For 8 point defects in crystals that contain aluminium, the distance to the site's neighbours and density of states near the Fermi level given below were obtained from r2SCAN calculations performed in VASP.

| crystal | crystal structure | defect | mean distance to neighbours (Å) | DOS within 0.4 eV of the Fermi level (states/eV per atom) |
|---|---|---|---|---|
| Ti4AlSi3 | Pm | 16.7% Ga | 2.624 | 0.534 |
| AlCo | CsCl type | Cu-doped, cell of 32 atoms | 2.479 | 0.467 |
| Al2CoRu | R-3m | 6.25% Sn | 2.596 | 0.433 |
| ZrAlMoN3 | I4mm | 6.67% S | 2.435 | 0.361 |
| HfAl2 | P6_3/mmc | Ta-doped, cell of 36 atoms | 3.082 | 0.312 |
| Al6CoNi | P-6m2 | 4.17% Zn | 2.423 | 0.284 |
| Al2PN | R-3m | 14.3% C | 2.109 | 0.148 |
| Al3PN2 | P3m1 | 8.33% C | 1.962 | 0.059 |

With 0.534 states/eV per atom, Ti4AlSi3 with 16.7% Ga shows the highest density of states near the Fermi level of the crystals listed, whereas Al3PN2 with 8.33% C shows the lowest density of states near the Fermi level, 0.059 states/eV per atom. The data show a tendency for the density of states near the Fermi level to be higher in crystals whose distance to the site's neighbours is larger. Ta-doped HfAl2 and Cu-doped AlCo run counter to this trend. The distance to the site's neighbours is 3.082 Å for Ta-doped HfAl2 and 2.479 Å for Cu-doped AlCo, whereas the density of states near the Fermi level is 0.312 states/eV per atom and 0.467 states/eV per atom, so that the density of states near the Fermi level of Ta-doped HfAl2 is lower despite its larger distance to the site's neighbours. The mean density of states near the Fermi level is 0.189 states/eV per atom among the 3 crystals that contain nitrogen and 0.406 states/eV per atom among the remainder.